Point defects in crystals that contain nitrogen compared by maximum shift of a host atom, density of states near the Fermi level and outward shift of the neighbours

Below you will find 11 point defects in crystals that contain nitrogen, each with its maximum shift of a host atom, density of states near the Fermi level and outward shift of the neighbours. These numbers were calculated, not measured: the method is r2SCAN, and the program is VASP 6.6.1.

\begin{tabular}{lrrrrr}
\hline
crystal & crystal structure & defect & max. shift of a host atom (Å) & DOS within 0.4 eV of the Fermi level (states/eV per atom) & mean outward shift of neighbours (Å) \\
\hline
Al4Ga2As3N3 & P3m1 & Ga vacancy (4-fold site), cell of 35 atoms & 0.40 & 0.119 & 0.11 \\
B3PN2 & P3m1 & P vacancy, cell of 23 atoms & 0.21 & 0.133 & -0.06 \\
MgHf3N4 & Pm-3m & N vacancy (next to 4 Hf and 2 Mg), cell of 31 atoms & 0.09 & 0.179 & 0.06 \\
Hf4CN3 & R-3m & N vacancy (site 1 of 2), cell of 31 atoms & 0.04 & 0.241 & 0.03 \\
Ti4C3N & Pm-3m & Ti vacancy (next to 6 C), cell of 31 atoms & 0.05 & 0.254 & 0.05 \\
ZrTiCN & R3m & N-on-C antisite, cell of 28 atoms & 0.03 & 0.297 & 0.01 \\
ZrTiN2 & R-3m & N vacancy, cell of 27 atoms & 0.12 & 0.402 & 0.08 \\
HfTi3N4 & Pm-3m & Ti vacancy, cell of 31 atoms & 0.09 & 0.402 & 0.08 \\
HfTi5N6 & P2/m & N vacancy (site 3 of 4), cell of 23 atoms & 0.09 & 0.405 & 0.06 \\
TiTaWN3 & P3m1 & N vacancy (next to 3 Ta and 3 W), cell of 23 atoms & 0.04 & 0.456 & -0.01 \\
RuMoN2 & P6\_3/mmc & N vacancy, cell of 31 atoms & 0.18 & 0.659 & -0.04 \\
\hline
\end{tabular}

For this set of crystals, there is no clear link between the density of states near the Fermi level and the outward shift of the neighbours. The outward shift of the neighbours runs from -0.06 Å for the P vacancy in B3PN2 up to 0.11 Å for the Ga vacancy in Al4Ga2As3N3.